# Films with (100) faces: calculated work function and density of states near the Fermi level

The table lists the work function and density of states near the Fermi level of 8 films with (100) faces, calculated with vdW-DF-C09 in SIESTA. The crystal structures had been relaxed beforehand with r2SCAN.

| crystal | crystal structure | film | work function (eV) | DOS within 0.2 eV of the Fermi level (states/eV per atom) |
|---|---|---|---|---|
| Ti2Cu(100) | I4/mmm | 5.8 Å | 3.100 | 1.38 |
| Al4RuMo(100) | Cmmm | 4.5 Å | 4.305 | 0.93 |
| LaRhGe3(100) | I4mm | 4.4 Å | 4.081 | 0.70 |
| AlNi(100) | C2/m | 21.4 Å | 4.321 | 0.57 |
| TiSi(100) | Pnma | 12.9 Å | 2.770 | 0.53 |
| VWN2(100) | Imm2 | 8.4 Å | 4.355 | 0.43 |
| ZnGaCuIr(100) | I-4m2 | 7.6 Å | 4.378 | 0.40 |
| CoNi2Si6(100) | Immm | 7.6 Å | 4.909 | 0.28 |

The work function is largest for CoNi2Si6(100), with 4.909 eV, and smallest for TiSi(100), with 2.770 eV. A higher density of states near the Fermi level mostly goes with a smaller work function. One departure from this is found for Al4RuMo(100) compared with TiSi(100). The density of states near the Fermi level is higher for Al4RuMo(100) (0.93 states/eV per atom against 0.53 states/eV per atom), but the work function is larger (4.305 eV against 2.770 eV).